Using PBEsol in VASP 6.6.1, I worked out the substitution energy and distance to the site's neighbours for 16 silicon-doped crystals that contain arsenic, and these calculated values make up the table below.

| crystal | crystal structure | defect | substitution energy (eV) | mean distance to neighbours (Å) |
|---|---|---|---|---|
| Al4As3P | R3m | Si-doped, +3% biaxial strain in the (0001) plane, cell of 32 atoms | 1.63 | 2.40 |
| AlIn2SbAs2 | P3m1 | Si-doped, cell of 24 atoms | 1.43 | 2.55 |
| Al3BAs4 | Amm2 | Si-doped, cell of 32 atoms | −0.82 | 2.48 |
| Al2InAsP2 | P3m1 | Si-doped, cell of 24 atoms | 2.03 | 2.42 |
| Al6SbAsP4 | Cm | Si-doped, cell of 36 atoms | 2.01 | 2.41 |
| CsFe2As2 | I4/mmm | Si-doped, cell of 25 atoms | 0.92 | 2.26 |
| Ti4As3 | I-43d | Si-doped, cell of 28 atoms | 0.44 | 2.61 |
| Ga3AsP2 | P3m1 | Si-doped, cell of 24 atoms | 1.57 | 2.37 |
| Ga2InAsP2 | Imm2 | Si-doped, cell of 30 atoms | 1.36 | 2.46 |
| GaInAs2 | P3m1 | Si-doped, cell of 36 atoms | 1.35 | 2.50 |
| AlGa3As2N2 | P3m1 | Si-doped, cell of 32 atoms | 0.79 | 2.34 |
| Ga2InAs3 | Imm2 | Si-doped, cell of 30 atoms | 1.26 | 2.43 |
| Al2Ga3SbAs4 | R3m | Si-doped, cell of 30 atoms | 1.16 | 2.40 |
| AlGaIn2As4 | R3m | Si-doped, cell of 32 atoms | 1.14 | 2.45 |
| Pd2As | P-62m | Si-doped, cell of 27 atoms | −1.05 | 2.53 |
| B3BiSbAs | P3m1 | Si-doped, cell of 24 atoms | 0.06 | 2.10 |

The distance to the site's neighbours and the substitution energy do not appear to be related in any obvious way here. The distance to the site's neighbours is largest for Si-doped Ti4As3, at 2.61 Å, and smallest for Si-doped B3BiSbAs, at 2.10 Å. With nearly equal distance to the site's neighbours, 2.48 Å for Si-doped Al3BAs4 and 2.50 Å for Si-doped GaInAs2, the two crystals still have a clearly different substitution energy, −0.82 eV and 1.35 eV. The defect energies are for neutral defects, with atoms exchanged with the pure elements.